The table lists the minimum direct gaps of 9 crystals of space group P-3m1, calculated with SCAN in GPAW. The structures used here were first relaxed with PBEsol. Unlike the other columns, the mean atomic mass follows directly from the formula.

```
crystal	mean atomic mass (u)	minimum direct gap (eV)
Sc2InN3	41	2.6
Cs2PdC2	79	1.9
Pb3SeS2	127	0.4
Rb2PdC2	60	1.6
K2PdC2	42	1.5
ScInCu2O4	44	1.6
Li2CuCl3	31	3.1
MgPb2SeS2	97	1.1
ScAlCu2O4	33	2.5
```

Li2CuCl3 has the largest minimum direct gap in the table (3.1 eV), and Pb3SeS2 has the smallest minimum direct gap (0.4 eV). A higher mean atomic mass mostly goes with a smaller minimum direct gap in this table. Cs2PdC2 has a higher mean atomic mass than K2PdC2 (79 u against 42 u). Its minimum direct gap is nevertheless larger: 1.9 eV against 1.5 eV. Calculations of this kind say nothing about synthesis. Some of the crystals listed exist only on paper.